Here we look at 15 films that contain magnesium. Their minimum direct gap and ionisation energy, given in the table, come from calculations with HSE06@PBE carried out in GPAW. Before these calculations, the structures were relaxed with r2SCAN, a different method.

| crystal | crystal structure | film | minimum direct gap (eV) | ionisation energy (eV) |
|---|---|---|---|---|
| Mg3P2(111) | Pn-3m | 3.5 Å | 2.1 | 4.75 |
| MgHgTe2(11-20) | R3m | 9.2 Å | 2.0 | 5.78 |
| MgCdS2(11-20) | P3m1 | 4.1 Å | 3.9 | 7.17 |
| KMgBi(100) | P4/nmm | 12.2 Å | 0.9 | 3.83 |
| SrMgSe2(110) | P4/mmm | 5.9 Å | 2.3 | 5.34 |
| MgZn2O3(010) | Imm2 | 9.7 Å | 3.5 | 7.60 |
| Mg2SnS3(10-10) | P-3m1 | 13.1 Å | 1.7 | 4.64 |
| MgO(10-10) | wurtzite | 14.3 Å | 4.7 | 6.73 |
| MgGeN2(11-20) | R3m | 4.8 Å | 1.9 | 6.01 |
| Mg4Se3S(11-20) | P-6m2 | 8.9 Å | 3.2 | 6.05 |
| MgCd5SeS5(10-10) | P31m | 18.6 Å | 2.5 | 6.68 |
| MgSe(001) | rock salt | 8.2 Å | 3.2 | 5.92 |
| MgS(10-10) | wurtzite | 7.0 Å | 4.4 | 7.17 |
| MgHg2Te3(100) | I-4m2 | 9.2 Å | 1.7 | 5.60 |
| MgZnSeS(11-20) | R3m | 6.0 Å | 3.5 | 6.66 |

The minimum direct gap and the ionisation energy tend to rise together: where the minimum direct gap is larger, the ionisation energy is usually higher too. One exception is SrMgSe2(110) compared with MgGeN2(11-20). Its minimum direct gap of 2.3 eV exceeds the 1.9 eV of MgGeN2(11-20), while its ionisation energy of 5.34 eV is lower than the 6.01 eV of MgGeN2(11-20).